What follows is a table of 9 films that contain gallium with their ionisation energy, minimum direct gap and electron affinity, each value calculated with PBE+D4 in VASP 6.6.1. The crystal structures themselves had been relaxed beforehand with PBEsol.

```
crystal,crystal structure,film,ionisation energy (eV),minimum direct gap (eV),electron affinity (eV)
Ga2O3(0001),R-3c,11.2 Å,6.87,2.862,4.018
Ga3Sb2As(100),I-4m2,8.4 Å,4.52,0.445,4.077
Al2GaP2N(11-20),P3m1,3.6 Å,5.64,1.849,3.788
Ga5In2N7(110),–,"11 Å, In at the surface",4.65,0.233,4.420
GaInAsP(11-20),P3m1,6.1 Å,5.27,1.217,4.472
GaIn2SbAs2(11-20),P3m1,6.5 Å,4.85,0.561,4.500
GaAlAs2(11-20),P3m1,4.0 Å,5.61,1.906,3.710
Ga2PN(100),Pmn2_1,7.0 Å,5.58,1.937,3.656
GaInO3(0001),R-3,14.1 Å,6.14,1.786,4.353
```

Of all the crystals in the table, GaIn2SbAs2(11-20) has the largest electron affinity, at 4.500 eV, while Ga2PN(100) has the smallest, at 3.656 eV. The minimum direct gap and the electron affinity broadly run against each other here, so that a larger minimum direct gap usually comes with a smaller electron affinity.

An example that does not follow the pattern is Ga2O3(0001), whose minimum direct gap of 2.862 eV exceeds the 1.906 eV of GaAlAs2(11-20), while the electron affinity of Ga2O3(0001) (4.018 eV) is larger than that of GaAlAs2(11-20) (3.710 eV). Among the crystals that contain indium, of which there are 4, the mean electron affinity comes to 4.436 eV. The other crystals have a mean of 3.850 eV.